For 16 crystals of space group P3m1 that contain tellurium, the band gaps were calculated with HSEsol, using VASP, and are given in the following table. Structural relaxation preceded the calculations and was carried out with PBEsol. The mean atomic mass given in the table is not a result of the calculations but follows directly from the chemical formula.

| crystal | band gap (eV) | mean atomic mass (u) |
|---|---|---|
| CdHgTeSe | 0.0 | 129.89 |
| CdHgTeS | 0.0 | 118.16 |
| Mg2HgTe2Se | 1.3 | 97.23 |
| HgCdTe2 | 0.5 | 142.05 |
| Hg3Te2Se | 0.0 | 155.99 |
| Zn2HgTe3 | 1.0 | 119.02 |
| Mg6TeSeS4 | 2.0 | 40.05 |
| Mg3Te2Se | 2.6 | 67.85 |
| MgZn2Pb3Te6 | 0.8 | 128.52 |
| MgZn2Hg3Te6 | 0.6 | 126.87 |
| WMoTeO9 | 2.5 | 45.95 |
| CdPbTeSe | 1.1 | 131.55 |
| Zn3Te2Se | 1.5 | 88.39 |
| Cd3Te2Se | 1.0 | 111.90 |
| Hg2TeSe | 0.0 | 151.94 |
| HgPbTe2 | 0.8 | 165.75 |

For Zn3Te2Se 1.5 eV, Cd3Te2Se 1.0 eV, Hg3Te2Se 0.0 eV, in which one element moves down its group, each step brings a decrease in band gap. A higher mean atomic mass goes, as a rule, with a smaller band gap.

The tendency does not hold for CdPbTeSe and CdHgTeS. With a mean atomic mass of 131.55 u, CdPbTeSe exceeds CdHgTeS (118.16 u), but the band gap of CdPbTeSe, 1.1 eV, is larger than that of CdHgTeS, 0.0 eV. Likewise, HgPbTe2 has a higher mean atomic mass than CdHgTeSe, at 165.75 u compared with 129.89 u, but the band gap of HgPbTe2 (0.8 eV) is larger than that of CdHgTeSe (0.0 eV). The mean atomic mass hardly distinguishes CdHgTeSe from CdPbTeSe (129.89 u against 131.55 u). The band gap, however, is 0.0 eV for CdHgTeSe and 1.1 eV for CdPbTeSe. Of the crystals listed, 9 contain mercury. Their mean band gap is 0.5 eV, while that of the others is 1.6 eV.